Computed band gap on the k-point mesh, volume per atom and maximum atomic spin moment for crystals that contain caesium

This table gives calculated band gap on the k-point mesh, volume per atom and maximum atomic spin moment for 11 crystals that contain caesium. The calculations used PBE+U and were run in VASP. A gap below 0.1 eV counts as zero. Whether every one of these crystals can actually be made is beyond what these calculations show. Some exist only on paper.

| crystal | structure | gap on the k-point mesh (eV) | volume per atom (Å³) | max. spin moment of an atom (μB) |
|---|---|---|---|---|
| CsMnF3 | P6_3/mmc | 4.4 | 17.8 | 4.7 |
| Cs2GdAgCl6 | Fm-3m | 3.6 | 32.4 | 6.8 |
| CsK3Mn2F12 | P-4m2 | 3.4 | 17.7 | 3.0 |
| Cs2ZrCo3F12 | R-3m | 3.2 | 17.8 | 2.8 |
| Cs2CoSe2O6 | C2/m | 3.1 | 18.4 | 2.8 |
| CsRbV2F8 | P4/nmm | 2.4 | 17.4 | 1.9 |
| CsK2V2F9 | P6_3/mmc | 2.3 | 17.8 | 1.9 |
| Cs2Ni2O3 | P2_1/c | 1.9 | 26.8 | 1.6 |
| Cs2VFeF8 | P2/c | 1.9 | 17.5 | 4.4 |
| CsCo2O3 | C2/m | 0.6 | 18.1 | 2.7 |
| Cs2InNiF6 | Fm-3m | 0.0 | 17.6 | 1.8 |

Ordering the crystals by rising maximum atomic spin moment puts them roughly in order of rising band gap on the k-point mesh too. Compare Cs2VFeF8 and Cs2ZrCo3F12. The maximum atomic spin moment is 4.4 μB for Cs2VFeF8 and 2.8 μB for Cs2ZrCo3F12, so Cs2VFeF8 has the larger maximum atomic spin moment. Still, its band gap on the k-point mesh of 1.9 eV is smaller than the 3.2 eV of Cs2ZrCo3F12. The largest band gap on the k-point mesh belongs to CsMnF3 (4.4 eV), the smallest band gap on the k-point mesh to Cs2InNiF6 (0.0 eV).